## Crystals that contain selenium: formation energy and Fermi velocity

For 10 crystals that contain selenium, the table gives the formation energy and Fermi velocity that SIESTA yields at the vdW-DF-cx level.

```
crystal	structure	formation energy (eV/atom)	mean Fermi velocity (×10⁵ m/s)
CuSe	rock salt	-0.015	8.00
InAuSe2	R3m	-0.128	3.66
InSe	NiAs type	-0.468	7.60
HgSnTeSe	P4/mmm	-0.343	6.68
InSe	zinc blende	-0.247	5.17
MgCuSeS	P3m1	-0.690	3.31
CuSe	P4/nmm	0.019	4.32
CdSnTeSe	P4/mmm	-0.385	6.80
CuSe	wurtzite	0.048	4.65
AlAuSe2	R3m	-0.242	3.41
```

Across the table, the Fermi velocity gives no clear guide to the formation energy. Of all entries, CuSe (rock salt) has the highest Fermi velocity, at 8.00 ×10⁵ m/s, and MgCuSeS has the lowest, at 3.31 ×10⁵ m/s.